This entry records density of states near the Fermi level and volume per atom for 12 crystals that contain magnesium. None of the values are measured: each comes from a PBE calculation in CP2K.

```
crystal,structure,DOS within 0.2 eV of the Fermi level (states/eV per atom),volume per atom (Å³)
MgHgPbSe3,P-6,0.590,27.880
Ca2MgHgPd,Imm2,0.574,25.645
LuMg6Hf,P-6m2,0.569,23.301
MgTaZnRe,F-43m,0.510,16.308
Mg2AuGe,F-43m,0.510,19.152
MgIn,WC type,0.439,25.156
MgSiAs2,R-3m,0.428,19.537
MgGe2SnSb4,Cm,0.376,27.811
Mg6Zn2CN,P4/mmm,0.323,16.992
LiMg2Ga,Heusler,0.287,18.974
MgAlHC,P4/mmm,0.125,10.012
Mg3SnO4,Pm-3m,0.066,12.337
```

Where the density of states near the Fermi level is higher, the volume per atom is mostly larger as well, though not in every case. Compare MgTaZnRe and MgGe2SnSb4. Although MgTaZnRe has the higher density of states near the Fermi level (0.510 states/eV per atom, with 0.376 states/eV per atom for MgGe2SnSb4), its volume per atom is smaller, at 16.308 Å³ against 27.811 Å³.